### Calculated mean nearest-neighbour distance, density of states near the Fermi level and density for crystals that contain silicon

The table lists the mean nearest-neighbour distance, density of states near the Fermi level and density of 10 crystals that contain silicon, calculated with PBE in GPAW. The mean atomic mass was not calculated with the method above. It follows from the chemical formula.

```
crystal      structure  mean nearest-neighbour distance (Å)  DOS within 0.2 eV of the Fermi level (states/eV per atom)  mean atomic mass (u)  density (g/cm³)
SiGe4Sn3         P-43m                                2.555                                                      0.035                 84.34            5.055
CoRuSi4         P4/mmm                                2.342                                                      0.452                 45.39            5.383
ZrSiSnC           P3m1                                2.147                                                      0.541                 62.51            5.390
Ti4PdSi          P-6m2                                2.554                                                      0.932                 54.33            5.677
V3Si             Pm-3n                                2.425                                                      1.532                 45.23            5.744
Fe2Si            P-3m1                                2.392                                                      0.577                 46.59            7.111
ZrHfCo4Si4        C2/m                                2.373                                                      0.528                 61.78            7.587
HfNiSi2Ge2        F222                                2.687                                                      0.568                 73.10            7.702
TaCoSi2Ge2         R3m                                2.394                                                      0.372                 73.55            7.714
Pt2Ir2SiGe3         Pm                                2.472                                                      0.156                127.57           13.281
```

- The mean atomic mass and the density of states near the Fermi level tend to move in opposite directions: a higher mean atomic mass usually goes with a lower density of states near the Fermi level.
- An exception is HfNiSi2Ge2, whose mean atomic mass of 73.10 u is higher than that of CoRuSi4 (45.39 u), while its density of states near the Fermi level, 0.568 states/eV per atom, is higher than that of CoRuSi4, 0.452 states/eV per atom.
- On average, the density of states near the Fermi level is 0.283 states/eV per atom for the 4 crystals that contain germanium and 0.760 states/eV per atom for the rest.